## Crystals of three elements: minimum direct gaps

For 18 crystals of three elements, the minimum direct gaps were computed with HSE03, using VASP. The results are given in the table. Before these calculations, the structures were relaxed with a different method, PBEsol. Unlike the other columns, the mean atomic mass follows from the chemical formula and needs no calculation.

```
crystal           mean atomic mass (u)  minimum direct gap (eV)
Pb4SeS3 (R-3m)                     125                     0.60
Zr3TiSe8 (Pmm2)                     79                     1.08
Zn2TeS (P3m1)                       73                     1.09
Ga2InN3 (P6_3mc)                    49                     1.52
MgZnSe2 (P3m1)                      62                     2.59
YInN2 (R-3m)                        58                     2.87
CsCuO2 (Cmcm)                       57                     2.90
CeGeO4 (I4_1/a)                     46                     3.08
Ti3Si3N8 (P-6)                      24                     3.15
ZnBeSe2 (P3m1)                      58                     3.26
Hf3SnO8 (Pmmm)                      65                     3.31
K2SnCl6 (Fm-3m)                     46                     3.51
Al2InN3 (Immm)                      35                     3.62
ScAlN2 (P3m1)                       25                     4.15
Mg5ZnO6 (P-3m1)                     24                     5.05
Si2GeN4 (P2_1/m)                    26                     5.14
ZrHfO4 (Pc)                         56                     5.19
Si2GeO6 (C2)                        25                     6.56
```

Crystals with a larger minimum direct gap mostly have a lower mean atomic mass, though this is a tendency and not a strict rule. ZrHfO4 and Ti3Si3N8 go against this trend. ZrHfO4 has the larger minimum direct gap of the two (5.19 eV against 3.15 eV), yet its mean atomic mass (56 u) is higher than that of Ti3Si3N8 (24 u). The minimum direct gap ranges from 0.60 eV for Pb4SeS3 to 6.56 eV for Si2GeO6.